Table of change in volume per atom and distance to the site's neighbours for sulfur-doped crystals

This table contains 11 sulfur-doped crystals with their change in volume per atom and distance to the site's neighbours, calculated with PBE in GPAW.

| crystal | crystal structure | defect | change in volume (%) | mean distance to neighbours (Å) |
|---|---|---|---|---|
| In2AsP | Cm | S-doped, cell of 24 atoms | 1.294 | 2.6899 |
| CaCd5O6 | C2/m | S-doped, cell of 24 atoms | 4.674 | 2.5703 |
| TlI | rock salt | S-doped, cell of 32 atoms | -3.865 | 3.0751 |
| ScAl5N6 | R3 | S-doped, cell of 24 atoms | 5.303 | 2.3665 |
| Cs2Rb2PCl | R-3m | S-doped, cell of 24 atoms | -1.803 | 3.5657 |
| Na2BrF | P4/mmm | S-doped, cell of 32 atoms | -0.928 | 2.7326 |
| Al2PN | P3m1 | S-doped, cell of 36 atoms | 0.356 | 2.3454 |
| AlP | zinc blende | S-doped, cell of 32 atoms | -0.539 | 2.4617 |
| Na4AsBr | I4/mmm | S-doped, cell of 24 atoms | -1.476 | 2.8571 |
| Sc2PCl3 | P4/mmm | S-doped, cell of 24 atoms | -0.375 | 2.6658 |
| NaAgCl2 | P2/m | S-doped, cell of 24 atoms | -0.622 | 2.6629 |

- Crystals with a larger distance to the site's neighbours tend to have a smaller change in volume per atom.
- One exception: distance to the site's neighbours is 2.6899 Å for S-doped In2AsP and 2.4617 Å for S-doped AlP, while change in volume per atom is 1.294 % for S-doped In2AsP and -0.539 % for S-doped AlP, so the change in volume per atom of S-doped In2AsP is larger despite its larger distance to the site's neighbours.
- Similar distance to the site's neighbours does not imply similar change in volume per atom: S-doped ScAl5N6 has 2.3665 Å and 5.303 %, S-doped Al2PN has 2.3454 Å and 0.356 %.
- Among the crystals listed, distance to the site's neighbours is largest for S-doped Cs2Rb2PCl and smallest for S-doped Al2PN, with 3.5657 Å and 2.3454 Å respectively.